For 6 crystals of space group I-4m2, the electronic permittivity, formation energy and effective hole mass were calculated with PBE using the unnamed plane-wave code. The results are collected in the following table.

| crystal | electronic relative permittivity | formation energy (eV/atom) | hole mass (mₑ) |
|---|---|---|---|
| Al3As2P | 9.00 | -0.53 | 0.268 |
| GaTlF4 | 2.45 | -2.30 | 1.525 |
| LuNbSiGeO8 | 4.72 | -2.57 | 5.750 |
| RbGaF4 | 1.95 | -2.67 | 4.919 |
| KAlF4 | 1.82 | -3.26 | 4.200 |
| KScF4 | 2.05 | -3.46 | 3.801 |

Crystals with a higher electronic permittivity tend to have a higher formation energy as well. The tendency does not hold for LuNbSiGeO8 and GaTlF4. Although the electronic permittivity of LuNbSiGeO8 is higher (4.72, compared with 2.45), its formation energy of -2.57 eV/atom is lower than the -2.30 eV/atom of GaTlF4.